# Crystals of space group R-3m: elastic constant C33 and shear modulus

We calculated the elastic constant C33 and shear modulus for 18 crystals of space group R-3m with PET-OMat-S in UPET, and the results are listed below.

```
crystal	C33 (GPa)	shear modulus (GPa)
VMn4Cr2W	357	101.48
Sc3GaN4	395	99.76
CoNi2Pt	360	97.69
ZrTaW2Mo4	319	84.50
CrFeCo4Ge2	346	77.93
Y2CN	235	73.63
Li2GaNi3	184	48.12
NbMoSi2	143	39.66
Sc4Ga2PtIr	184	38.95
Mg3AlSi8	106	36.58
MgAl3Si8	100	29.13
HfAu3	225	27.11
MgAl4	105	26.45
Ta2Nb3	201	20.37
Mg	57	17.63
SrZrBi2	57	17.41
Li6ScPb	51	8.34
Y2AlAg5	104	7.35
```

Of all the crystals in the table, Sc3GaN4 has the highest elastic constant C33, 395 GPa, and Li6ScPb has the lowest, 51 GPa. There is a tendency here: a higher elastic constant C33 usually goes along with a higher shear modulus. The trend is not followed by HfAu3 and NbMoSi2. The elastic constant C33 of HfAu3 is higher (225 GPa, against 143 GPa for NbMoSi2), while the shear modulus of HfAu3, at 27.11 GPa, is lower than the 39.66 GPa of NbMoSi2.